Below, 12 crystals of space group P2/m that contain tellurium are compared by their formation energy, density, mean nearest-neighbour distance and lattice parameter b, each calculated with PET-OMAD-S as implemented in UPET.

```
crystal       formation energy (eV/atom)  density (g/cm³)  mean nearest-neighbour distance (Å)  b (Å)
Sn3TeSe2                         -0.3777              6.4                               3.0067  4.293
MgGaTe2I                         -0.3843              5.1                               2.7983  3.961
MgScTe2I                         -0.8666              5.2                               2.8658  3.999
Pb3TeSe2                         -0.4616              8.3                               3.0836  4.397
Ge3TeSe2                         -0.1705              6.1                               2.8145  4.016
Li2YSbTe4                        -0.8722              5.6                               2.9958  4.282
TiZnTe4                          -0.3391              6.4                               2.7199  3.856
Li2YSbTe2Se2                     -0.9843              5.3                               2.8460  4.160
Cd3TeSe2                         -0.3784              7.2                               2.8360  4.069
MgInTe2I                         -0.4441              5.5                               2.8694  4.118
Sn6Te5Se                         -0.3164              6.6                               3.0833  4.404
Li2ScTaTe4                       -0.8082              6.7                               2.8314  3.936
```

Among these crystals, Sn6Te5Se has the largest lattice parameter b at 4.404 Å, while TiZnTe4 has the smallest at 3.856 Å. There is a general trend for the lattice parameter b to be larger where the mean nearest-neighbour distance is larger. Not every crystal follows this pattern. Compare MgScTe2I and Cd3TeSe2, whose mean nearest-neighbour distance values are 2.8658 Å and 2.8360 Å, respectively. Although the mean nearest-neighbour distance of MgScTe2I is larger, its lattice parameter b (3.999 Å) is smaller than that of Cd3TeSe2 (4.069 Å).

It is worth keeping in mind that such calculations say nothing about whether every one of these crystals can be made. Some are known only on paper.